Crystals of space group P2/m that contain nitrogen: calculated minimum optical phonon frequency, Young's modulus and lattice parameter b

Using UPET 0.3.1 at the PET-MAD-S 1.6 level, I obtained the minimum optical phonon frequency, Young's modulus and lattice parameter b for 15 crystals of space group P2/m that contain nitrogen, as tabulated below.

| crystal | min. optical phonon at Γ (cm⁻¹) | Young's modulus (GPa) | b (Å) |
|---|---|---|---|
| WMo3N4 | -230.8 | 425.19 | 2.84 |
| ZrWMo2N4 | -245.6 | 434.49 | 2.93 |
| HfTiMo2N4 | -116.5 | 423.86 | 2.95 |
| ScAl2GaN4 | 154.2 | 423.98 | 2.97 |
| HfTiNb2N4 | -234.2 | 303.60 | 3.09 |
| YScAl2N4 | 139.0 | 334.77 | 3.11 |
| Sc5AlN6 | 174.1 | 388.21 | 3.12 |
| YAl2InN4 | 128.9 | 319.13 | 3.14 |
| Zr2TiMoN4 | -187.4 | 326.30 | 3.15 |
| YSc4AlN6 | -51.4 | 345.07 | 3.18 |
| ZrHf5N6 | 102.0 | 328.47 | 3.21 |
| YSc4InN6 | 121.7 | 322.65 | 3.25 |
| Y2ScAlN4 | -72.9 | 274.90 | 3.26 |
| Y2ScInN4 | 108.9 | 264.41 | 3.37 |
| YInB2N4 | 86.5 | 96.47 | 3.52 |

YInB2N4 shows the largest lattice parameter b in the table, 3.52 Å, while WMo3N4 shows the smallest, 2.84 Å. I observe a tendency for the lattice parameter b to decrease as the Young's modulus increases, with some exceptions. An exception: YSc4AlN6 has a higher Young's modulus than HfTiNb2N4 (345.07 GPa against 303.60 GPa), yet its lattice parameter b of 3.18 Å is larger than the 3.09 Å of HfTiNb2N4. Averaged over the 4 crystals that contain indium, the lattice parameter b is 3.32 Å. The remaining crystals average 3.07 Å. I report imaginary phonon frequencies in this table as negative numbers. Any such value means that the structure is not stable in the given form. I stress that calculations of this kind cannot tell whether every crystal here can be synthesised. Some are known only on paper.